### Calculated lattice parameter a and formation energy of crystals of space group R3m that contain nitrogen

Below are 18 crystals of space group R3m that contain nitrogen with their lattice parameter a and formation energy. We computed them with rev-vdW-DF2, using VASP. Mean atomic masses come from the formulas, not from the calculations.

```
crystal       a (Å)  formation energy (eV/atom)  mean atomic mass (u)
AgPNCl       2.9602                       0.248                 47.08
ScBN2        2.9955                      -0.808                 20.95
TiWCN        3.0424                      -0.790                 64.43
GaB3P2N2     3.0778                      -0.425                 24.01
Ga3In2As2N3  3.1387                      -0.149                 63.07
AlGaSbN      3.1608                      -0.159                 58.12
Al2Ga3Sb2N3  3.1698                      -0.233                 54.87
GaAuIN       3.1763                       0.131                101.90
Ga3Sb2As2N3  3.1850                      -0.151                 64.46
RuSnN2       3.2341                       0.357                 61.95
AuBiHN       3.3281                       0.649                105.24
AgBiHN       3.3571                       0.573                 82.97
CuBiNCl      3.5371                       0.111                 80.50
CuBiNF       3.5877                      -0.228                 76.38
ScAuIN       3.6251                      -0.627                 95.71
AgBiNCl      3.6328                       0.079                 91.58
InAuIN       3.7291                       0.374                113.17
LaAgNCl      3.8585                      -1.081                 74.06
```

The lattice parameter a is largest for LaAgNCl, with 3.8585 Å, and smallest for AgPNCl, with 2.9602 Å. The lattice parameter a and the mean atomic mass mostly go together: a larger lattice parameter a usually means a higher mean atomic mass. LaAgNCl is an exception. Its lattice parameter a is larger than that of AuBiHN (3.8585 Å against 3.3281 Å), but its mean atomic mass is lower (74.06 u against 105.24 u). This also happens for CuBiNF and GaAuIN. CuBiNF has the larger lattice parameter a, 3.5877 Å compared with 3.1763 Å. Still, the mean atomic mass of CuBiNF is lower, 76.38 u compared with 101.90 u. The 6 crystals that contain gallium have a mean lattice parameter a of 3.1514 Å. For the others, the mean is 3.4073 Å. With 3.0424 Å and 3.0778 Å, TiWCN and GaB3P2N2 are nearly equal in lattice parameter a. Their mean atomic mass is not: 64.43 u versus 24.01 u.